In this section we turn to 9 films that contain zirconium, whose surface energy and electron affinity were calculated with PBE using VASP 6.6.1 and are set out in the table below.

```
crystal          crystal structure    film  surface energy (J/m²)  electron affinity (eV)
MgZrO3(11-20)                  R3c   5.3 Å                   0.97                   2.125
Sr2ZrSnO6(100)              P4/mbm  11.6 Å                   1.02                   3.727
ZrHf3O8(010)                  Immm   6.9 Å                   0.75                   3.411
ZrHfS4(100)                  I-4m2   5.1 Å                   0.21                   4.954
Li2ZrO3(010)                  C2/c   9.1 Å                   2.18                   2.404
SrZrTiPbO6(100)                I-4  11.4 Å                   0.88                   3.297
ZrO2(010)                   Pca2_1  10.2 Å                   1.57                   3.787
SrZrO3(001)                   Pnma   8.7 Å                   1.09                   2.154
ZrSiO4(110)               I4_1/amd   9.4 Å                   1.10                   3.600
```

Among these crystals the electron affinity is largest for ZrHfS4(100), at 4.954 eV, and smallest for MgZrO3(11-20), at 2.125 eV. If one sets the electron affinity against the surface energy, no consistent pattern emerges for these crystals. A similar surface energy does not imply a similar electron affinity, as SrZrO3(001) and ZrSiO4(110) show: their surface energies of 1.09 J/m² and 1.10 J/m² nearly coincide, while their electron affinities are 2.154 eV and 3.600 eV.